Results for crystals that contain nitrogen: elastic constant C13 and maximum zone-centre phonon frequency without LO shift

Here you'll find 9 crystals that contain nitrogen. For each, the elastic constant C13 and maximum zone-centre phonon frequency without LO shift were calculated with vdW-DF-cx in SIESTA.

| crystal | structure | C13 (GPa) | max. phonon at Γ, no LO shift (cm⁻¹) |
|---|---|---|---|
| HfMoN2 | P-6m2 | 215.1 | 561.57 |
| HfWN2 | P-6m2 | 209.5 | 580.16 |
| Sc2AlN3 | I-4m2 | 140.2 | 698.85 |
| GaN | wurtzite | 92.7 | 659.83 |
| ZnGeN2 | R3m | 81.0 | 752.91 |
| Al2PN | R3m | 66.0 | 630.74 |
| Zn2BrN | P3m1 | 17.3 | 588.33 |
| Zn2IN | P3m1 | 15.1 | 578.09 |
| Zn2NCl | P3m1 | 11.5 | 591.96 |

There is no clear connection between the elastic constant C13 and the maximum zone-centre phonon frequency without LO shift for these crystals. The elastic constant C13 ranges from 11.5 GPa for Zn2NCl up to 215.1 GPa for HfMoN2.